Below are the formation energy, density and volume per atom of 9 crystals that contain mercury. They were calculated, not measured. The method was PBEsol, and the program was VASP. The column of mean atomic mass was not calculated. It is derived from each formula.

```
crystal	structure	mean atomic mass (u)	formation energy (eV/atom)	density (g/cm³)	volume per atom (Å³)
CdHgSeS	Pmm2	106	-0.379	6.556	26.9
HfHg2Se4	I-4	128	-0.499	7.586	28.0
Hg2SeS	Pmc2_1	128	-0.180	7.807	27.2
Zn3Hg3Te5S	P3m1	122	-0.238	6.841	29.7
Cd4HgSe5	R3m	105	-0.486	6.110	28.4
MgHg2Te2Se	I-4m2	127	-0.369	6.514	32.3
HgGeSe	P2_1/m	117	-0.132	8.222	23.7
Hg6Mo	Fm-3m	186	0.177	14.193	21.7
Ba2Hg3As2O2	I4/mmm	118	-0.992	9.071	21.5
```

No crystal in the table exceeds the density of Hg6Mo, which is 14.193 g/cm³. None falls below that of Cd4HgSe5, which is 6.110 g/cm³. In most pairs of crystals, the one with the larger volume per atom has the lower density. An exception appears with HfHg2Se4 and CdHgSeS. With 28.0 Å³, HfHg2Se4 has the larger volume per atom, while CdHgSeS has 26.9 Å³. The density of HfHg2Se4, 7.586 g/cm³, is higher than the 6.556 g/cm³ of CdHgSeS. HfHg2Se4 has the larger volume per atom of the two. It is nevertheless the denser one. Its atoms are heavier on average: 128 u against 106 u for CdHgSeS. Density is mean atomic mass over volume per atom. The heavier atoms therefore explain the difference. Split the table into the 6 crystals that contain selenium and the others. The mean density is 7.133 g/cm³ in the first group. It is 10.035 g/cm³ in the second.